Computed electron affinity, band gap and ionisation energy of films with (11-20) faces

Covered here: 15 films with (11-20) faces, each with its electron affinity, band gap and ionisation energy as calculated by PBEsol in Quantum ESPRESSO 7.5.

| crystal | crystal structure | film | electron affinity (eV) | band gap (eV) | ionisation energy (eV) |
|---|---|---|---|---|---|
| SnGeSiC(11-20) | P3m1 | 7.4 Å | 4.335 | 0.27 | 4.6 |
| AlBBiAs(11-20) | R3m | 7.9 Å | 4.264 | 0.42 | 4.7 |
| MgGeN2(11-20) | R3m | 6.4 Å | 4.083 | 1.01 | 5.1 |
| Y3AlN4(11-20) | R-3m | 6.7 Å | 1.933 | 1.12 | 3.1 |
| SnPb4TeSe4(11-20) | R3m | 6.5 Å | 4.069 | 0.40 | 4.5 |
| Zn3SeS2(11-20) | P3m1 | 3.9 Å | 3.277 | 2.70 | 6.0 |
| GaBN2(11-20) | R3m | 7.2 Å | 3.356 | 1.81 | 5.2 |
| MgSiN2(11-20) | R-3m | 7.1 Å | 2.840 | 1.32 | 4.2 |
| Zn4TeS3(11-20) | P3m1 | 9.8 Å | 3.614 | 1.68 | 5.3 |
| RbKCl2(11-20) | R-3m | 9.0 Å | 1.386 | 4.38 | 5.8 |
| InCuSeS(11-20) | P3m1 | 4.0 Å | 4.049 | 1.06 | 5.1 |
| SiSn3(11-20) | P3m1 | 4.4 Å, H-capped | 3.102 | 2.24 | 5.3 |
| AlGaPN(11-20) | – | 8 Å, N at the surface | 4.798 | 0.17 | 5.0 |
| MgCd2AsP(11-20) | P3m1 | 4.2 Å | 3.989 | 0.95 | 4.9 |
| In3Sb2P(11-20) | P3m1 | 4.5 Å | 3.720 | 1.29 | 5.0 |

RbKCl2(11-20) has the largest band gap in the table, at 4.38 eV, and AlGaPN(11-20) the smallest, at 0.17 eV. Sorting by electron affinity shows a tendency: the larger the electron affinity, the smaller the band gap, with some departures. GaBN2(11-20) and Y3AlN4(11-20) run against this tendency: GaBN2(11-20) has the larger electron affinity of the two (3.356 eV against 1.933 eV), yet its band gap is larger (1.81 eV against 1.12 eV). Mean band gap: 0.57 eV for the 3 crystals that contain aluminium, 1.59 eV for the others.